For 6 crystals that contain chlorine, the table gives the bulk modulus, elastic constant C11 and minimum optical phonon frequency. The calculations used PET-MAD-S 1.6 as implemented in UPET 0.3.1.

<table>
<tr><th>crystal</th><th>structure</th><th>bulk modulus (GPa)</th><th>C11 (GPa)</th><th>min. optical phonon at Γ (cm⁻¹)</th></tr>
<tr><td>Cs4ZnCl6</td><td>Im-3m</td><td>13.19</td><td>22.5</td><td>45.6</td></tr>
<tr><td>CsNaGeCl6</td><td>F-43m</td><td>18.35</td><td>36.1</td><td>27.9</td></tr>
<tr><td>Cs3K2Cl5</td><td>P4/mmm</td><td>19.22</td><td>43.5</td><td>13.3</td></tr>
<tr><td>BaSrLi2Cl6</td><td>P4/mmm</td><td>43.95</td><td>75.0</td><td>-55.9</td></tr>
<tr><td>Rb2CuBiCl6</td><td>P4/mmm</td><td>30.59</td><td>61.9</td><td>-92.8</td></tr>
<tr><td>Cs2AuPCl6</td><td>P4/mmm</td><td>28.08</td><td>68.5</td><td>-203.0</td></tr>
</table>

Of all entries, Cs4ZnCl6 has the highest minimum optical phonon frequency (45.6 cm⁻¹). Cs2AuPCl6 has the lowest (-203.0 cm⁻¹). Where the minimum optical phonon frequency is higher, the elastic constant C11 is usually lower. BaSrLi2Cl6 and Rb2CuBiCl6 go against this tendency. The minimum optical phonon frequency of BaSrLi2Cl6 is higher (-55.9 cm⁻¹ against -92.8 cm⁻¹), yet its elastic constant C11 is higher (75.0 GPa against 61.9 GPa). A negative entry in the phonon table marks an imaginary frequency. The corresponding structure is therefore not stable in the form shown.